For 7 crystals that contain manganese, the mean nearest-neighbour distance and maximum atomic spin moment were calculated with mBEEF in VASP 6.6.1. The results are given in the following table.

```
crystal        structure  mean nearest-neighbour distance (Å)  max. spin moment of an atom (μB)
Mn2AlAgO4          I-42m                                1.919                              4.52
MnAlCdAgO4           I-4                                1.938                              4.49
Mn2C              I4/mcm                                2.119                              2.17
MnCo2Ge          Heusler                                2.448                              3.26
MnNi4Ge3           Im-3m                                2.503                              3.87
Ti2MnAl2FePd2      P-4m2                                2.600                              1.47
MnIr              P4/mmm                                2.617                              3.19
```

The data indicate that maximum atomic spin moment and mean nearest-neighbour distance tend to move in opposite directions. A larger maximum atomic spin moment is mostly accompanied by a smaller mean nearest-neighbour distance. The tendency is not followed by MnNi4Ge3 and Mn2C. Here MnNi4Ge3 has the larger maximum atomic spin moment, 3.87 μB compared with 2.17 μB, while its mean nearest-neighbour distance of 2.503 Å is larger than the value of 2.119 Å for Mn2C. The largest maximum atomic spin moment in the table belongs to Mn2AlAgO4 (4.52 μB). The smallest belongs to Ti2MnAl2FePd2 (1.47 μB).